# The surface energy and density of states near the Fermi level of films with (10-10) faces

Using CP2K 2026.2 and PBE, we obtained the surface energy and density of states near the Fermi level of 19 films with (10-10) faces, listed in the table that follows.

| crystal | crystal structure | film | surface energy (J/m²) | DOS within 0.2 eV of the Fermi level (states/eV per atom) |
|---|---|---|---|---|
| Ti(10-10) | hcp | 12.7 Å | 2.04 | 1.57 |
| Ru(10-10) | hcp | 7.1 Å | 2.99 | 1.46 |
| ZrHf(10-10) | R-3m | 5.5 Å | 1.61 | 1.39 |
| Hf(10-10) | hcp | 13.9 Å | 1.91 | 1.19 |
| V2AlC(10-10) | P6_3/mmc | 10.1 Å | 3.06 | 0.79 |
| NbN(10-10) | NiAs type | 5.1 Å | 2.17 | 0.78 |
| NiCuTe2(10-10) | P-3m1 | 3.6 Å | 0.40 | 0.74 |
| Al3Ni2(10-10) | P-3m1 | 3.5 Å | 2.15 | 0.71 |
| Hf2NbN3(10-10) | P-3m1 | 5.5 Å | 2.48 | 0.69 |
| Mo2N(10-10) | P6_3/mmc | 5.0 Å | 2.55 | 0.64 |
| TaW2N3(10-10) | P-62c | 8.7 Å | 2.15 | 0.51 |
| TaN(10-10) | NiAs type | 7.6 Å | 2.24 | 0.49 |
| NbC(10-10) | NiAs type | 8.1 Å | 2.50 | 0.47 |
| Al6Cu2Ru(10-10) | P-3m1 | 7.1 Å | 1.45 | 0.47 |
| Hf2CO(10-10) | R-3m | 3.8 Å | 2.25 | 0.45 |
| Al(10-10) | hcp | 7.4 Å | 0.82 | 0.43 |
| Ta2NbO6(10-10) | P-3m1 | 6.3 Å | 0.42 | 0.41 |
| NiPdSi(10-10) | P-62m | 5.3 Å | 1.76 | 0.41 |
| Hf2TiN3(10-10) | P-3m1 | 10.9 Å | 2.65 | 0.38 |

Knowing the surface energy of a crystal in this set says little about its density of states near the Fermi level. At the top end of the density of states near the Fermi level values sits Ti(10-10) with 1.57 states/eV per atom. At the bottom end is Hf2TiN3(10-10) with 0.38 states/eV per atom.